Formation energy and net spin moment per atom of crystals that contain vanadium

We used GPAW with PBEsol to calculate the formation energy and net spin moment per atom of 9 crystals that contain vanadium, and the table summarizes what came out. The column of mean atomic masses is derived from the formulas, not from the calculations.

```
crystal      structure  formation energy (eV/atom)  mean atomic mass (u)  net moment per atom (μB)
NbVO4             Pbcn                      −2.566                    35                     0.330
V2SeO2          I4/mmm                      −1.520                    43                     0.732
Li2TaVGa2S8       C2/m                      −0.919                    46                     0.142
HfVO4            I-4m2                      −2.847                    49                     0.165
HfTiV2O8            Pm                      −2.701                    38                     0.167
Ba2TiVS6         P-3m1                      −1.597                    57                     0.025
TiTaV2O8          P2/m                      −2.655                    38                     0.250
Zr7VN8           P-3m1                      −1.495                    50                     0.118
TiVO4           I4_1md                      −2.713                    27                     0.167
```

The largest net spin moment per atom in the table belongs to V2SeO2, at 0.732 μB, while Ba2TiVS6 has the smallest, at 0.025 μB. The mean atomic mass tends to run against the net spin moment per atom, being lower for most crystals whose net spin moment per atom is larger. V2SeO2 and TiVO4 go against this tendency: with a net spin moment per atom of 0.732 μB, V2SeO2 exceeds TiVO4 (0.167 μB) in this respect, yet its mean atomic mass, 43 u, is higher than that of TiVO4, 27 u.